# Density and volume per atom of crystals of space group Pnma that contain silicon from calculation

We calculated the density and volume per atom of 10 crystals of space group Pnma that contain silicon using SevenNet-l3i5 as implemented in SevenNet, and the results are collected in the following table. The mean atomic mass given in the table follows from the composition alone and does not depend on the calculations.

```
crystal,mean atomic mass (u),density (g/cm³),volume per atom (Å³)
TiSi,38,4.227,14.919
TiPtSi,90,10.000,15.002
IrSi,110,12.774,14.319
LaSi,83,5.406,25.647
TiNiSi,45,5.638,13.219
ZrPtSi,105,10.461,16.634
Ru2Si,77,9.566,13.322
NiSi,43,5.910,12.191
Mg2SiO4,20,3.116,10.711
CoSi,44,6.227,11.602
```

A larger volume per atom is mostly found in crystals whose mean atomic mass is also higher. Not all pairs follow the trend. For IrSi, the mean atomic mass is higher than for LaSi (110 u against 83 u), while the volume per atom of IrSi (14.319 Å³) is smaller than that of LaSi (25.647 Å³).